### Density of states near the Fermi level, band gap and volume per atom of crystals that contain sulfur

Below are 11 crystals that contain sulfur. The density of states near the Fermi level, band gap and volume per atom shown for them are RPBE results from SIESTA.

| crystal | DOS within 0.2 eV of the Fermi level (states/eV per atom) | band gap (eV) | volume per atom (Å³) |
|---|---|---|---|
| Ta2Nb2TeC2S (Pmm2) | 0.46 | 0.0 | 15.339 |
| Ti2CS (P6_3/mmc) | 0.27 | 0.0 | 12.841 |
| Cs2BaZrS4 (P-3m1) | 1.05 | 0.0 | 32.979 |
| NiAs2S6 (P-31m) | 0.94 | 0.0 | 19.352 |
| InS (rock salt) | 0.53 | 0.0 | 24.320 |
| GaInS2 (P4/mmm) | 0.42 | 0.0 | 21.849 |
| Cs2BaTiS4 (P-3m1) | 0.76 | 0.0 | 31.627 |
| Cs2BaHfS4 (P-3m1) | 0.90 | 0.0 | 32.531 |
| TiCdSO2 (P4/mmm) | 0.14 | 0.0 | 15.311 |
| WS3 (ReO3 type) | 0.68 | 0.0 | 26.290 |
| Cd3CS (Pmmm) | 0.07 | 0.0 | 21.684 |

- The volume per atom and the density of states near the Fermi level tend to move together. A larger volume per atom usually comes with a higher density of states near the Fermi level. There can be exceptions.
- Not every pair follows this. For InS, the volume per atom is 24.320 Å³, above the 19.352 Å³ of NiAs2S6. But the density of states near the Fermi level of InS is 0.53 states/eV per atom, which is lower than the 0.94 states/eV per atom of NiAs2S6.
- Now follow one group down the periodic table: Cs2BaTiS4 31.627 Å³, Cs2BaZrS4 32.979 Å³, Cs2BaHfS4 32.531 Å³. Only one element changes. The volume per atom does not move in one direction all the way.
- Look at the 3 crystals that contain caesium. On average their volume per atom is 32.379 Å³. For the rest it is 19.623 Å³.

A word of caution. Some of these crystals exist only on paper. Calculations of this kind cannot tell whether they can be made.